For 9 point defects in crystals that contain nitrogen, the change in volume per atom and density of states near the Fermi level were calculated with LDA using SIESTA 5.4.2. The results are tabulated below.

```
crystal   crystal structure                                             defect  change in volume (%)  DOS within 0.4 eV of the Fermi level (states/eV per atom)
TiN               rock salt                                           12.5% Pd                   2.9                                                       0.55
Zr2N                 rutile                                              25% O                  -0.3                                                       0.51
WN                  WC type  12.5% O, +0.8% biaxial strain in the (0001) plane                   1.9                                                       0.49
Ti4NbN5                Immm                                              20% O                   0.5                                                       0.47
VMo3N4                P-3m1    6.25% F, −1% biaxial strain in the (0001) plane                   1.2                                                       0.45
Ti3Nb2N5             I4/mmm                                              10% P                   5.4                                                       0.44
Hf2Ti3N5               Immm                                             10% Se                   7.2                                                       0.38
HfTi5N6                P2/m                                              10% W                   0.6                                                       0.38
TaNb4N5               P-6m2                                              20% C                   1.1                                                       0.31
```

No clear relation between the change in volume per atom and the density of states near the Fermi level was seen in this table. The highest density of states near the Fermi level in the table was found for TiN with 12.5% Pd, at 0.55 states/eV per atom. The lowest density of states near the Fermi level was that of TaNb4N5 with 20% C, at 0.31 states/eV per atom.